For 7 crystals that contain oxygen, the table lists effective electron mass and minimum direct gap. These are calculated values, obtained with LDA in GPAW 26.7.0. For the geometries, I used structures that had been relaxed with r2SCAN beforehand. The mean atomic mass follows from the formula alone and needs no calculation of this kind.

| crystal | electron mass (mₑ) | mean atomic mass (u) | minimum direct gap (eV) |
|---|---|---|---|
| MgGe2O5 (P-1) | 0.31 | 31 | 2.64 |
| InBO3 (R-3c) | 0.45 | 35 | 3.23 |
| YAl3O6 (R3) | 0.44 | 27 | 5.04 |
| CsHgAs3O6 (R3) | 0.98 | 59 | 1.82 |
| CsCdAs3O6 (R3) | 0.93 | 51 | 2.58 |
| Ca2TiSiO6 (Fm-3m) | 0.96 | 25 | 2.43 |
| BaHfP2O8 (P-3m1) | 0.67 | 42 | 4.45 |

Broadly, the larger the minimum direct gap, the smaller the effective electron mass, though the rule is not strict. Take BaHfP2O8 and MgGe2O5, which do not fit: the minimum direct gap of BaHfP2O8 is larger (4.45 eV, against 2.64 eV for MgGe2O5), whilst its effective electron mass is larger (0.67 mₑ, against 0.31 mₑ). Of all the crystals here, CsHgAs3O6 has the largest effective electron mass (0.98 mₑ) and MgGe2O5 the smallest (0.31 mₑ).